Crystals of space group C222_1, calculated maximum atomic spin moment and volume per atom

This table holds calculated maximum atomic spin moment and volume per atom for 15 crystals of space group C222_1. The calculations used PBE+U and were run in VASP 6.6.1. Mean atomic masses are given from the formula and are not calculation results.

| crystal | max. spin moment of an atom (μB) | mean atomic mass (u) | volume per atom (Å³) |
|---|---|---|---|
| Li2CrBeO4 | 2.0 | 17 | 10.09 |
| Li2Ni2BiO6 | 1.8 | 40 | 11.35 |
| SrMnO3 | 3.0 | 38 | 12.20 |
| BaSr2V3O9 | 1.1 | 41 | 12.76 |
| MgVOF3 | 1.9 | 25 | 12.81 |
| MnSbO4 | 3.9 | 40 | 13.02 |
| Gd3AsO7 | 6.8 | 60 | 13.33 |
| K2CoSi2O6 | 2.7 | 26 | 15.04 |
| NbCrCuO4 | 3.7 | 39 | 15.99 |
| K2NiGe2O6 | 1.8 | 34 | 16.22 |
| K2CoGe2O6 | 2.7 | 34 | 16.27 |
| K2FeGe2O6 | 3.7 | 34 | 16.80 |
| Rb2NiGe2O6 | 1.8 | 43 | 17.05 |
| Cs2NiGe2O6 | 1.8 | 51 | 18.23 |
| K2FeSn2O6 | 3.7 | 42 | 19.69 |

The maximum atomic spin moment ranges from 1.1 μB for BaSr2V3O9 to 6.8 μB for Gd3AsO7. The maximum atomic spin moment does not follow the volume per atom in any clear way in these data. Splitting the table, the 4 crystals that contain nickel average 1.8 μB in maximum atomic spin moment. The others average 3.2 μB.